### Net spin moment per atom and density of states near the Fermi level of crystals that contain boron

The table lists net spin moment per atom and density of states near the Fermi level for 18 crystals that contain boron, calculated with PBEsol in Quantum ESPRESSO.

| crystal | net moment per atom (μB) | DOS within 0.2 eV of the Fermi level (states/eV per atom) |
|---|---|---|
| MnFeB8 (P2/m) | 0.0 | 0.19 |
| MnCrB8 (C2/m) | 0.1 | 0.19 |
| VFeB8 (P2/m) | 0.0 | 0.26 |
| FePtB2 (Amm2) | 0.3 | 0.45 |
| MnFeMo4B4 (P4/m) | 0.4 | 0.48 |
| MnCoB2 (Pmn2_1) | 0.5 | 0.51 |
| Fe3NiB4 (Imm2) | 0.4 | 0.53 |
| FePtB2 (Imma) | 0.2 | 0.54 |
| FeCoB2 (I-4m2) | 0.4 | 0.54 |
| FeCoB2 (Pmn2_1) | 0.3 | 0.61 |
| FeNiB2 (I-4m2) | 0.2 | 0.61 |
| MnCoB2 (P2_1/m) | 0.5 | 0.63 |
| FeCoB2 (P2_1/m) | 0.3 | 0.66 |
| VMnB2 (Amm2) | 0.3 | 0.69 |
| FeB (I4_1/amd) | 0.7 | 0.70 |
| MnFe2CoB2 (Cm) | 0.9 | 0.70 |
| MnCoPt2B2 (Cm) | 0.7 | 0.72 |
| Fe2B (I4/mcm) | 1.2 | 0.78 |

Crystals with a larger net spin moment per atom mostly have a higher density of states near the Fermi level as well. The trend fails for MnCoB2 (Pmn2_1) against FeCoB2 (P2_1/m). Net spin moment per atom: 0.5 μB and 0.3 μB. Density of states near the Fermi level: 0.51 states/eV per atom and 0.66 states/eV per atom. So MnCoB2 (Pmn2_1) has the larger net spin moment per atom, yet its density of states near the Fermi level is lower. The tendency also fails for MnFeMo4B4 and FeNiB2. With 0.4 μB against 0.2 μB, MnFeMo4B4 has the larger net spin moment per atom, while its density of states near the Fermi level is lower: 0.48 states/eV per atom against 0.61 states/eV per atom.